Calculations with PBEsol in VASP 6.6.1 were carried out for 10 crystals that contain oxygen. The table gives the resulting elastic constant C12, birefringence and longitudinal speed of sound.

```json
[
  {"crystal": "BaCaSn2O6", "structure": "Fm-3m", "C12 (GPa)": 84.06, "birefringence, extraordinary less ordinary index": 0.000, "longitudinal speed of sound (km/s)": 6.681},
  {"crystal": "AlAsO4", "structure": "P3_221", "C12 (GPa)": 14.76, "birefringence, extraordinary less ordinary index": 0.016, "longitudinal speed of sound (km/s)": 4.338},
  {"crystal": "La2ZnO4", "structure": "I4/mmm", "C12 (GPa)": 85.26, "birefringence, extraordinary less ordinary index": 0.150, "longitudinal speed of sound (km/s)": 5.747},
  {"crystal": "ZrSiO4", "structure": "I4_1/a", "C12 (GPa)": 193.23, "birefringence, extraordinary less ordinary index": -0.012, "longitudinal speed of sound (km/s)": 8.678},
  {"crystal": "YTaSiGeO8", "structure": "I-4m2", "C12 (GPa)": 63.94, "birefringence, extraordinary less ordinary index": 0.137, "longitudinal speed of sound (km/s)": 7.290},
  {"crystal": "SrCrO4", "structure": "I4_1/amd", "C12 (GPa)": 16.99, "birefringence, extraordinary less ordinary index": 0.126, "longitudinal speed of sound (km/s)": 5.061},
  {"crystal": "MgZnSi2O6", "structure": "R3", "C12 (GPa)": 153.66, "birefringence, extraordinary less ordinary index": 0.000, "longitudinal speed of sound (km/s)": 8.675},
  {"crystal": "MgSc4ZnO8", "structure": "F-43m", "C12 (GPa)": 119.69, "birefringence, extraordinary less ordinary index": 0.000, "longitudinal speed of sound (km/s)": 8.054},
  {"crystal": "Sc2AlBiO6", "structure": "R3", "C12 (GPa)": 146.41, "birefringence, extraordinary less ordinary index": -0.029, "longitudinal speed of sound (km/s)": 6.598},
  {"crystal": "MgGeO3", "structure": "R32", "C12 (GPa)": 130.75, "birefringence, extraordinary less ordinary index": 0.036, "longitudinal speed of sound (km/s)": 8.058}
]
```

As a rule, the crystals whose elastic constant C12 is higher are also those whose longitudinal speed of sound is higher. The tendency is not without exceptions. Not every pair follows the trend, however. La2ZnO4 has a higher elastic constant C12 than YTaSiGeO8, with 85.26 GPa compared with 63.94 GPa, but its longitudinal speed of sound of 5.747 km/s is lower than the 7.290 km/s of YTaSiGeO8. The comparison of Sc2AlBiO6 with MgSc4ZnO8 gives a further counterexample. Here Sc2AlBiO6 has the higher elastic constant C12 (146.41 GPa versus 119.69 GPa), and its longitudinal speed of sound, at 6.598 km/s, is nevertheless lower than the value of 8.054 km/s for MgSc4ZnO8.